## Crystals of space group I4/mmm: mean nearest-neighbour distance, maximum zone-centre phonon frequency without LO shift and minimum optical phonon frequency

The table below lists the mean nearest-neighbour distance, maximum zone-centre phonon frequency without LO shift and minimum optical phonon frequency of 7 crystals of space group I4/mmm, all calculated with RPBE in VASP.

| crystal | mean nearest-neighbour distance (Å) | max. phonon at Γ, no LO shift (cm⁻¹) | min. optical phonon at Γ (cm⁻¹) |
|---|---|---|---|
| Sc2SO2 | 2.292 | 589 | −102.52 |
| Hf2Cd | 3.090 | 144 | 79.79 |
| MoGe2 | 2.708 | 252 | 179.35 |
| Al2Mo | 2.707 | 301 | 234.07 |
| Pt2Si | 2.502 | 314 | 125.37 |
| Sc2TeO2 | 2.369 | 522 | 36.02 |
| TiH2 | 1.930 | 1330 | 1058.66 |

Hf2Cd shows the largest mean nearest-neighbour distance in this set, 3.090 Å, and TiH2 the smallest, 1.930 Å. There is no exception here: the crystal that comes first by maximum zone-centre phonon frequency without LO shift comes last by mean nearest-neighbour distance, and so on down the list.

A negative number in the frequency column stands for an imaginary phonon frequency, so a structure that shows one is not stable in this form.